For 13 crystals of two elements, we calculated the densities of states near the Fermi level with HSEsol, using VASP, and gathered the results in the table. The atomic positions and cell shapes come from an earlier relaxation with r2SCAN. The mean atomic mass is simply worked out from the formula, not calculated like the other properties.

| crystal | mean atomic mass (u) | DOS within 0.2 eV of the Fermi level (states/eV per atom) |
|---|---|---|
| AlPt3 (Cu3Au type) | 153.1 | 0.515 |
| GaRu (CsCl type) | 85.4 | 0.549 |
| NbS (NiAs type) | 62.5 | 0.516 |
| NbS (I4_1md) | 62.5 | 0.439 |
| NiSi (Pnma) | 43.4 | 0.185 |
| NbS (rock salt) | 62.5 | 0.784 |
| AuSn (NiAs type) | 157.8 | 0.294 |
| CrB3 (R-3m) | 21.1 | 0.050 |
| Ge3Pb (P-4m2) | 106.3 | 0.047 |
| TiAu (CsCl type) | 122.4 | 0.506 |
| GaSb (I-4m2) | 95.7 | 0.335 |
| TaPt (P4/mmm) | 188.0 | 0.368 |
| MoB3 (R-3m) | 32.1 | 0.091 |

Knowing the density of states near the Fermi level of a crystal here tells you little about its mean atomic mass. The 3 crystals that contain niobium have a mean density of states near the Fermi level of 0.580 states/eV per atom, compared with 0.294 states/eV per atom for the rest.